Calculations with r2SCAN in VASP 6.6.1 gave the volume per atom, density and formation energy of 9 crystals that contain silver, which are listed in the table. The column of mean atomic mass was derived from the chemical formula alone and was not calculated.

| crystal | structure | volume per atom (Å³) | density (g/cm³) | formation energy (eV/atom) | mean atomic mass (u) |
|---|---|---|---|---|---|
| MgAgF3 | cubic perovskite | 11.879 | 5.29 | −2.7913 | 37.83 |
| AlAgW2O8 | P2/c | 11.523 | 7.57 | −2.2679 | 52.54 |
| Ag2F | CdI2 type | 14.827 | 8.76 | −0.8558 | 78.25 |
| ZnAg2SiS4 | Pc | 20.805 | 4.36 | −0.6214 | 54.68 |
| AgCl | CsCl type | 19.527 | 6.09 | −0.4995 | 71.66 |
| Al3InAg4Te8 | C2 | 31.501 | 5.43 | −0.4199 | 103.00 |
| InAg | Imma | 21.022 | 8.79 | 0.0131 | 111.34 |
| In2NiCu4Ag | Pm | 14.389 | 9.38 | 0.0153 | 81.30 |
| Cu6Ag | C2/m | 12.343 | 9.40 | 0.0604 | 69.88 |

Of all entries, Cu6Ag had the highest density, at 9.40 g/cm³, and ZnAg2SiS4 the lowest, at 4.36 g/cm³. A higher density tended to go with a higher formation energy in this table. An example that did not follow was Ag2F against Al3InAg4Te8. The density was 8.76 g/cm³ for Ag2F and 5.43 g/cm³ for Al3InAg4Te8, yet the formation energy of Ag2F (−0.8558 eV/atom) was lower than that of Al3InAg4Te8 (−0.4199 eV/atom).